**A look at films with (11-20) faces through their band gap, ionisation energy and electron affinity**

The table below lists the band gap, ionisation energy and electron affinity of 6 films with (11-20) faces, all calculated with PBEsol in GPAW 26.7.0.

```
crystal          crystal structure                    film  band gap (eV)  ionisation energy (eV)  electron affinity (eV)
SiC(11-20)                wurtzite         6.2 Å, H-capped            3.3                    5.28                   2.027
ZrSiC2(11-20)               P6_3mc                   6.7 Å            0.8                    3.65                   2.815
MgZnO2(11-20)                    –  8 Å, Mg at the surface            0.9                    4.71                   3.784
AlGa2As3(11-20)               P3m1                   8.0 Å            1.0                    5.13                   4.159
In2CS(11-20)                   R3m                   3.8 Å            1.1                    5.24                   4.185
ZnSiSb2(11-20)                 R3m                   4.3 Å            0.7                    4.96                   4.253
```

No crystal here exceeds SiC(11-20) in band gap, which reaches 3.3 eV, and none falls below ZnSiSb2(11-20), at 0.7 eV. As a rule of thumb, the band gap follows the ionisation energy here. A crystal whose ionisation energy is higher mostly has a band gap that is larger. Compare ZnSiSb2(11-20) and ZrSiC2(11-20): the ionisation energy is higher for ZnSiSb2(11-20) (4.96 eV, against 3.65 eV), while the band gap is smaller (0.7 eV, against 0.8 eV).